The change in volume per atom and distance to the site's neighbours of 11 point defects in crystals that contain zinc in this table come from PBEsol calculations in GPAW 26.7.0.

| crystal | crystal structure | defect | change in volume (%) | mean distance to neighbours (Å) |
|---|---|---|---|---|
| ZnCdTe2 | R3m | Sb-doped, cell of 28 atoms | 2.2 | 3.04 |
| ZnCu2GeSe4 | I-42m | Pb-doped, cell of 32 atoms | 5.1 | 2.84 |
| ZrZn4As2P2 | P4/mmm | 25% Te | 2.7 | 2.81 |
| Zr2ZnPt | P4mm | 12.5% Al | 0.4 | 2.81 |
| ZnPt3 | Cu3Au type | Au-doped, cell of 32 atoms | 0.5 | 2.77 |
| CdZnS2 | P3m1 | 25% Sb | 0.1 | 2.67 |
| HgZnTe2 | P3m1 | Sb-doped, cell of 36 atoms | -0.6 | 2.61 |
| Zn4TeSeS2 | Pmm2 | 12.5% Cl, −3% biaxial strain in the (010) plane | 2.0 | 2.55 |
| ZnCdSe2 | P-4m2 | 25% Cu | -4.3 | 2.41 |
| Zn2Sn3O8 | P6_3mc | F-doped, cell of 26 atoms | 1.8 | 2.23 |
| MgZn5Te2S4 | P3m1 | 8.33% N | -3.1 | 1.97 |

A larger distance to the site's neighbours is mostly found in crystals whose change in volume per atom is larger. Compare Zn4TeSeS2 with 12.5% Cl and Zr2ZnPt with 12.5% Al: the change in volume per atom is larger for Zn4TeSeS2 with 12.5% Cl (2.0 %, against 0.4 %), but the distance to the site's neighbours is smaller (2.55 Å, against 2.81 Å). Among the 3 crystals that contain sulfur, the mean distance to the site's neighbours is 2.40 Å. Among the others it is 2.69 Å.